Computed lattice parameter a and shear modulus across crystals of space group Pm-3m that contain bromine

Calculated lattice parameter a and shear modulus for 10 crystals of space group Pm-3m that contain bromine (PET-OMAD-S, UPET).

| crystal | a (Å) | shear modulus (GPa) |
|---|---|---|
| Rb4Br3F | 6.66 | 8 |
| Rb4BrCl3 | 6.63 | 8 |
| Rb3AgBr4 | 6.56 | 8 |
| K4BrCl3 | 6.33 | 9 |
| K3AgBr4 | 6.30 | 8 |
| Na3LiBr4 | 5.83 | 13 |
| Na4BrCl3 | 5.70 | 15 |
| NaLi3Br4 | 5.57 | 17 |
| Cu3AgBr4 | 5.39 | 9 |
| Li4BrCl3 | 5.17 | 22 |

- In the series Li4BrCl3 22 GPa, Na4BrCl3 15 GPa, K4BrCl3 9 GPa, Rb4BrCl3 8 GPa, where a single element is exchanged down its group, each step reduces the shear modulus.
- There is a general tendency here for a higher shear modulus to go with a smaller lattice parameter a.
- The trend fails for Na4BrCl3 and Cu3AgBr4. Although the shear modulus of Na4BrCl3 is higher (15 GPa, against 9 GPa), its lattice parameter a is larger, at 5.70 Å against 5.39 Å.
- Split by whether they contain lithium: 3 crystals do, with a mean shear modulus of 17 GPa, and the rest average 9 GPa.